### A table of mean nearest-neighbour distance and density for crystals that contain hafnium

Below you will find 9 crystals that contain hafnium. Their mean nearest-neighbour distance and density were calculated with AM05, and VASP was the program used. Keep in mind that the mean atomic mass needs no calculation of this kind, since the formula already fixes it.

```
crystal    structure  mean nearest-neighbour distance (Å)  density (g/cm³)  mean atomic mass (u)
HfSnO4          Pmma                                1.971             4.93                  60.2
HfInN2        P4/mmm                                2.283            10.95                  80.3
HfSiO4         F-43m                                1.677             3.26                  45.1
HfV3O8         P-4m2                                1.908             6.60                  38.3
Hf3TiGe4        Cmmm                                2.630             9.69                 109.2
HfC           P6_3mc                                2.172            11.16                  95.3
HfSnSO2       P4/mmm                                2.303             7.11                  72.3
HfTaC2        P4/mmm                                2.246            13.90                  95.9
ZrHfTi2O8       Cmm2                                1.970             5.96                  41.1
```

Among these crystals, Hf3TiGe4 has the largest mean nearest-neighbour distance (2.630 Å). The smallest value, 1.677 Å, is found for HfSiO4. One trend stands out: when the mean nearest-neighbour distance is larger, the mean atomic mass is in most cases higher too. Looking closely, HfSnSO2 and HfC do not fit the pattern. The mean nearest-neighbour distance is 2.303 Å for HfSnSO2 and 2.172 Å for HfC, while the mean atomic mass is 72.3 u for HfSnSO2 and 95.3 u for HfC, so the mean atomic mass of HfSnSO2 is lower.